**Calculated Young's modulus, minimum direct gap and bulk modulus of crystals that contain magnesium**

For 9 crystals that contain magnesium, we collect here the Young's modulus, minimum direct gap and bulk modulus as obtained from PBE calculations carried out in VASP.

```
crystal            Young's modulus (GPa)  minimum direct gap (eV)  bulk modulus (GPa)
MgS (zinc blende)                  53.28                    3.378               55.80
MgO (zinc blende)                 126.56                    3.482              116.25
MgTe (P6_422)                      36.04                    1.619               38.83
MgCd4Se5 (R3m)                     40.97                    0.733               45.13
MgZnO2 (P4/mmm)                   223.31                    2.602              159.29
MgZnO2 (Pmc2_1)                   118.69                    2.028              122.41
Mg3Si2SnN6 (P31m)                 192.69                    0.405              139.44
Mg3ZnO4 (P-43m)                   122.22                    2.648              119.21
MgHgSe2 (P-4m2)                    39.89                    0.555               43.57
```

A higher Young's modulus generally goes along with a higher bulk modulus in this set. Among the departures from this tendency is MgO. Its Young's modulus of 126.56 GPa exceeds the 118.69 GPa of MgZnO2 (Pmc2_1), whereas its bulk modulus (116.25 GPa) is lower than the 122.41 GPa found for MgZnO2 (Pmc2_1).